Effective electron mass and band gap of crystals of space group I-4: calculated values

For 10 crystals of space group I-4, the effective electron mass and band gap were computed at the r2SCAN level with VASP. The values are given in the table.

```
crystal     electron mass (mₑ)  band gap (eV)
AgGeBO4                   0.40            2.2
ZnCdSi2As4                0.10            1.3
MgCdGe2As4                0.06            0.7
AgSnBO4                   0.34            1.1
AgSiBO4                   0.50            3.0
AlAu2BSe4                 0.09            0.7
GaIn4P5                   0.09            1.2
SiGe5N8                   0.26            2.8
MgHgGe2As4                0.03            0.3
HfSiGeSnO8                0.39            3.4
```

Across the table, the effective electron mass and the band gap mostly increased together. Against this tendency, the effective electron mass of AgSnBO4 (0.34 mₑ) exceeded that of ZnCdSi2As4 (0.10 mₑ), while the band gap of AgSnBO4, at 1.1 eV, was smaller than that of ZnCdSi2As4, at 1.3 eV. In the series AgSiBO4 3.0 eV, AgGeBO4 2.2 eV, AgSnBO4 1.1 eV, where only one element changed down its group, the band gap dropped with each step. The extremes of the band gap were 3.4 eV for HfSiGeSnO8 and 0.3 eV for MgHgGe2As4. Averaged over the 4 crystals that contain silicon, the band gap was 2.6 eV. The remaining crystals averaged 1.0 eV.